# Crystals that contain aluminium, calculated band gaps

We calculated the band gaps of 10 crystals that contain aluminium with r2SCAN, using VASP. The results are collected in the table. The column for mean atomic mass came from the formula alone, not from the calculations.

```
crystal	structure	mean atomic mass (u)	band gap (eV)
TiAl4Co6Mo	I4/mmm	50.4	0.000
Al5GeSn2	P3m1	55.6	0.000
Hf3Nb3Al2C4	P3m1	76.3	0.000
AlCu3	P6_3/mmc	54.4	0.000
AlIn5As4N2	Pmm2	77.4	0.000
Al2Ga4SbAs3P2	Cm	61.8	0.827
ScAlBi2O6	P4/mmm	58.6	1.266
AlIn2N3	Immm	49.8	1.387
Y2AlGaN4	Cm	41.3	1.689
ZrHfAl4O10	Amm2	33.6	5.407
```

In most cases, the crystals with the higher mean atomic mass showed the smaller band gap. An exception to this was found in Al2Ga4SbAs3P2 compared with TiAl4Co6Mo: 61.8 u against 50.4 u for the mean atomic mass, which is higher for Al2Ga4SbAs3P2, but 0.827 eV against 0.000 eV for the band gap, which is larger for Al2Ga4SbAs3P2. The calculations did not establish that every crystal here can be made. Several are so far only on paper.